# Barium vacancies in crystals that contain oxygen: outward shift of the neighbours and defect formation energy

I ran SevenNet-l3i5 calculations in SevenNet 0.13.0 on 8 barium vacancies in crystals that contain oxygen to get their outward shift of the neighbours and defect formation energy. The table gives the results.

| crystal | crystal structure | defect | mean outward shift of neighbours (Å) | defect formation energy (eV) |
|---|---|---|---|---|
| Ba2SrTi3O9 | Pm | Ba vacancy (site 1 of 2), cell of 29 atoms | 0.02 | 8.349 |
| Ba3MgNb2O9 | P-3m1 | Ba vacancy (site 1 of 2), cell of 29 atoms | 0.03 | 8.530 |
| BaTiO3 | P4mm | Ba vacancy, cell of 29 atoms | 0.04 | 8.457 |
| Ba2ZrTiO6 | Fm-3m | Ba vacancy, cell of 29 atoms | 0.05 | 8.217 |
| BaY2O4 | spinel | Ba vacancy, cell of 27 atoms | 0.07 | 8.098 |
| Ba2ScTaO6 | P4/mmm | Ba vacancy, cell of 29 atoms | 0.07 | 7.617 |
| BaZrO3 | cubic perovskite | Ba vacancy, cell of 39 atoms | 0.13 | 7.503 |
| BaO | rock salt | Ba vacancy, cell of 31 atoms | 0.20 | 5.393 |

As a rule, a larger outward shift of the neighbours goes with a lower defect formation energy in this table. Compare the Ba vacancy in Ba3MgNb2O9 with the Ba vacancy in Ba2SrTi3O9: the first has the larger outward shift of the neighbours (0.03 Å against 0.02 Å) and still the higher defect formation energy (8.530 eV against 8.349 eV). Mean outward shift of the neighbours: 0.04 Å over the 3 crystals that contain titanium, 0.10 Å over the rest. For the defect energies I assume neutral defects and atoms exchanged with the pure elements.